**Poisson's ratio, minimum optical phonon frequency and maximum zone-centre phonon frequency without LO shift for a set of crystals that contain indium**

The table below lists the Poisson's ratio, minimum optical phonon frequency and maximum zone-centre phonon frequency without LO shift of 11 crystals that contain indium. All values were calculated with MACE-MPA-0 in MACE.

| crystal | Poisson's ratio | min. optical phonon at Γ (cm⁻¹) | max. phonon at Γ, no LO shift (cm⁻¹) |
|---|---|---|---|
| Mg2In2HgPb (Pm) | 0.43 | 16.37 | 174.9 |
| Na2InSn (P6_3/mmc) | 0.41 | -39.57 | 156.6 |
| In4B2Sb3As3 (C2) | 0.34 | 42.34 | 396.4 |
| Al4In2As3N3 (Cm) | 0.33 | 65.94 | 623.5 |
| InB3P4 (P-4m2) | 0.33 | 74.24 | 524.9 |
| Al3Ga2InP6 (Pm) | 0.29 | 65.85 | 425.9 |
| La3InO (Pm-3m) | 0.27 | 64.56 | 242.8 |
| Sc2InN3 (P-3m1) | 0.24 | 100.39 | 574.6 |
| Y3Sc2InN6 (C2/m) | 0.22 | 80.43 | 565.0 |
| Y3InN (Pm-3m) | 0.22 | 107.83 | 300.4 |
| LuInN2 (P4/mmm) | 0.22 | 108.29 | 465.8 |

- A higher minimum optical phonon frequency usually goes together with a lower Poisson's ratio in this table.
- The tendency does not hold for InB3P4 and La3InO. Of the two, InB3P4 has the higher minimum optical phonon frequency, at 74.24 cm⁻¹ compared with 64.56 cm⁻¹. Its Poisson's ratio, however, is higher: 0.33 compared with 0.27.
- The 5 crystals that contain nitrogen have a mean Poisson's ratio of 0.25. For the others, the mean is 0.34.

Some frequencies in the table carry a negative sign. These entries stand for imaginary modes. Their presence shows that the structure is not stable in this form.